## Calculated distance to the site's neighbours and change in volume per atom of point defects in crystals that contain palladium

For 10 point defects in crystals that contain palladium, the table gives distance to the site's neighbours and change in volume per atom as calculated with MACE-MPA-0 in MACE.

| crystal | crystal structure | defect | mean distance to neighbours (Å) | change in volume (%) |
|---|---|---|---|---|
| In3Pd5 | Pbam | 8.33% Al | 2.85 | −1.127 |
| HgPd | P4/mmm | 5% Au | 2.98 | 0.532 |
| Co5PdPt4 | P4/mmm | 12.5% Au | 2.70 | 0.666 |
| TiPd3 | P6_3/mmc | Co-doped, cell of 48 atoms | 2.73 | −0.543 |
| NiPd | C2/m | 8.33% Ag | 2.73 | 2.180 |
| Ni2Pd | Immm | 25% Pt | 2.67 | 6.808 |
| Ni7PdSi4Ge4 | Pm | 12.5% Pb | 2.68 | 2.388 |
| CaPd2 | cubic Laves | 12.5% Hf | 3.18 | −1.722 |
| NiPdSi2 | P2_1/m | 25% Ga | 2.55 | 2.500 |
| Hf2Pd | I4/mmm | 10% Zr | 3.16 | 0.277 |

The distance to the site's neighbours is largest for CaPd2 with 12.5% Hf and smallest for NiPdSi2 with 25% Ga, at 3.18 Å and 2.55 Å. Crystals with a larger change in volume per atom mostly have a smaller distance to the site's neighbours. HgPd with 5% Au and Co-doped TiPd3 run against this: HgPd with 5% Au has the larger change in volume per atom (0.532 % against −0.543 %), yet its distance to the site's neighbours is larger (2.98 Å against 2.73 Å). The mean distance to the site's neighbours is 2.66 Å among the 4 crystals that contain nickel and 2.93 Å among the rest.